## Calculated band gap, ionisation energy and electron affinity for single layers that contain selenium

This entry collects band gap, ionisation energy and electron affinity for 8 single layers that contain selenium. None of the values is measured: I calculated all of them in GPAW with PBE. The structures used here had been relaxed beforehand with r2SCAN, not with the method of the calculations themselves.

| crystal | band gap (eV) | ionisation energy (eV) | electron affinity (eV) |
|---|---|---|---|
| Al6Se5S | 1.96 | 5.8 | 3.9 |
| Al4Se3S | 1.95 | 5.8 | 3.9 |
| WMoSeS3 | 1.65 | 5.7 | 4.0 |
| VReSe4 | 0.98 | 5.2 | 4.2 |
| Bi2Sb4Te3Se6 | 0.73 | 5.3 | 4.5 |
| In2Sb4Te3Se6 | 0.32 | 5.2 | 4.9 |
| ZrSn2Se5S | 0.39 | 5.9 | 5.5 |
| ZrSn2Se6 | 0.27 | 5.8 | 5.5 |

A larger band gap mostly goes with a smaller electron affinity in this table. The electron affinity of ZrSn2Se5S is larger than that of In2Sb4Te3Se6 (5.5 eV against 4.9 eV), even though ZrSn2Se5S has the larger band gap (0.39 eV against 0.32 eV). The band gap ranges from 0.27 eV for ZrSn2Se6 to 1.96 eV for Al6Se5S.